The table below lists the band gaps of 16 crystals of two elements, calculated with HSE06 in the unnamed plane-wave code. Structures used here had been relaxed beforehand with r2SCAN+rVV10. The column for mean atomic mass follows from each formula and is not an output of the calculations.

| crystal | structure | mean atomic mass (u) | band gap (eV) |
|---|---|---|---|
| CO2 | Pa-3 | 14.67 | 8.7 |
| CO2 | Pbcn | 14.67 | 8.5 |
| CO2 | rutile | 14.67 | 8.4 |
| CO2 | P4_2/mnm | 14.67 | 8.4 |
| CaO | rock salt | 28.04 | 5.3 |
| CrCl3 | R-3 | 39.59 | 3.9 |
| MoO3 | P2_1/m | 35.99 | 3.3 |
| Se2C | Pa-3 | 56.65 | 3.2 |
| PbO | Pbcm | 111.60 | 3.0 |
| SnO | Pmn2_1 | 67.35 | 2.1 |
| MoS2 | P6_3/mmc | 53.36 | 1.5 |
| Te2C | rutile | 89.07 | 1.1 |
| GeS | rock salt | 52.34 | 0.0 |
| MoS2 | R-3m | 53.36 | 0.0 |
| Se2C | CdI2 type | 56.65 | 0.0 |
| Si2Te | Cmcm | 61.26 | 0.0 |

Mean band gap: 6.0 eV for the 8 crystals that contain oxygen, 1.2 eV for all others. By and large, mean atomic mass decreases as band gap increases across these crystals. Against the tendency, PbO shows a larger band gap than GeS (3.0 eV vs. 0.0 eV), while its mean atomic mass is higher (111.60 u vs. 52.34 u). SnO and MoS2 (R-3m) form a further exception. SnO has the larger band gap (2.1 eV against 0.0 eV), yet its mean atomic mass (67.35 u) is higher than that of MoS2 (R-3m) (53.36 u).